The table lists 11 films with (110) faces that contain iron with their net spin moment per atom and density of states near the Fermi level, calculated with WC in FLEUR. Geometries: relaxed earlier with PBE.

| crystal | crystal structure | film | net moment per atom (μB) | DOS within 0.2 eV of the Fermi level (states/eV per atom) |
|---|---|---|---|---|
| FeRu(110) | – | 8 Å, Ru at the surface | 1.3 | 1.3 |
| Fe(110) | – | 10 Å, Fe at the surface | 2.3 | 1.2 |
| AlFe3(110) | Fm-3m | 8.1 Å | 1.7 | 1.0 |
| MnFeNi2(110) | P4/mmm | 7.4 Å | 2.0 | 0.9 |
| FeCo(110) | – | 8 Å, Co at the surface | 2.2 | 1.0 |
| MnFeNi(110) | – | 8 Å, Fe at the surface | 2.3 | 1.2 |
| FeCo2Pt(110) | – | 8 Å, Pt at the surface | 1.7 | 1.1 |
| Fe3Ru2(110) | – | 10 Å, Ru at the surface | 1.5 | 1.2 |
| FeNi(110) | P4/mmm | 8.9 Å | 1.7 | 0.9 |
| Al2FeNi3(110) | – | 12 Å, Fe at the surface | 0.6 | 0.7 |
| Nb3Fe2(110) | – | 12 Å, Fe at the surface | 0.9 | 1.5 |

- Nb3Fe2(110) has the highest density of states near the Fermi level (1.5 states/eV per atom) and Al2FeNi3(110) the lowest density of states near the Fermi level (0.7 states/eV per atom).
- No tendency linking the net spin moment per atom to the density of states near the Fermi level can be made out from these values.
- A mean density of states near the Fermi level of 0.9 states/eV per atom is found for the 4 crystals that contain nickel, against 1.2 states/eV per atom for the rest.